# The formation energy, volume per atom and Young's modulus of crystals that contain magnesium

None of the values in this table are measured. The formation energy, volume per atom and Young's modulus of these 9 crystals that contain magnesium come from PET-OMAD-S calculations carried out in UPET.

```
crystal              formation energy (eV/atom)  volume per atom (Å³)  Young's modulus (GPa)
MgZn5Te3S3 (P31m)                         -0.59                 24.14                   58.4
Mg5TeSe4 (Imm2)                           -1.13                 27.44                   35.0
Mg2Ge2N3Cl3 (R3)                          -0.73                 15.07                   85.8
MgSnPb4Se4S2 (P2/m)                       -0.63                 25.80                   66.6
Ca6MgAu (C2/m)                            -0.16                 33.19                   30.1
Ca2Mg3Si (R-3m)                           -0.15                 24.25                   49.9
Mg2Cd4Te3Se3 (P3m1)                       -0.63                 30.63                   35.3
SrMgTe4 (P2_1/c)                          -0.79                 33.05                   31.0
Mg2GeSnP4 (I-4)                           -0.29                 23.36                   70.1
```

Of all the crystals listed, Ca2Mg3Si has the highest formation energy (-0.15 eV/atom) and Mg5TeSe4 the lowest (-1.13 eV/atom). If you look for a link between volume per atom and formation energy in these data, you will not find a clear one. The volume per atom hardly differs between Ca6MgAu (33.19 Å³) and SrMgTe4 (33.05 Å³). The formation energy, on the other hand, does: -0.16 eV/atom against -0.79 eV/atom.